## Point defects in crystals that contain selenium: maximum gap near the Fermi level, distance to the site's neighbours and change in volume per atom

The following table gives calculated values for the maximum gap near the Fermi level, distance to the site's neighbours and change in volume per atom of 11 point defects in crystals that contain selenium. All values come from PBE+D3(BJ) calculations performed in VASP.

\begin{tabular}{lrrrrr}
\hline
crystal & crystal structure & defect & max. gap near the Fermi level (eV) & mean distance to neighbours (Å) & change in volume (\%) \\
\hline
Sn2SeS3 & P3m1 & 5.56\% I & 0.4 & 3.04 & 2.83 \\
Ga3InSe2S2 & P3m1 & Te-doped, cell of 32 atoms & 0.9 & 2.64 & 2.78 \\
SnSe2 & CdI2 type & I-doped, cell of 27 atoms & 0.2 & 3.04 & 2.02 \\
GaSe & P6\_3/mmc & Sb-doped, cell of 32 atoms & 0.5 & 2.61 & 0.61 \\
WTeSe & P-6m2 & Mo-doped, cell of 24 atoms & 0.7 & 2.70 & -0.04 \\
In8Se7S & Pm & 6.25\% Cd & 0.2 & 2.68 & -0.42 \\
Bi2Sb2Te3Se3 & R3m & Pb-doped, cell of 30 atoms & 0.3 & 3.04 & -0.51 \\
ZnCdSeS & R3m & 14.3\% P & 0.8 & 2.36 & -0.59 \\
WSeS & P-6m2 & V-doped, cell of 24 atoms & 0.7 & 2.37 & -0.99 \\
WMoTeSe3 & P3m1 & P-doped, cell of 36 atoms & 0.3 & 2.41 & -1.17 \\
Mo4Se5S3 & Pm & 20\% As & 0.2 & 2.55 & -1.79 \\
\hline
\end{tabular}

The 3 crystals that contain tungsten have a mean distance to the site's neighbours of 2.49 Å, compared with 2.75 Å for the others. A larger change in volume per atom is usually accompanied by a larger distance to the site's neighbours in this table. Not every crystal fits. Te-doped Ga3InSe2S2 has a larger change in volume per atom than Pb-doped Bi2Sb2Te3Se3 (2.78 % against −0.51 %), but a smaller distance to the site's neighbours (2.64 Å against 3.04 Å). A further counterexample is provided by ZnCdSeS with 14.3% P and Mo4Se5S3 with 20% As. Although the change in volume per atom of ZnCdSeS with 14.3% P is larger (−0.59 % against −1.79 %), its distance to the site's neighbours is smaller, at 2.36 Å as opposed to 2.55 Å for Mo4Se5S3 with 20% As.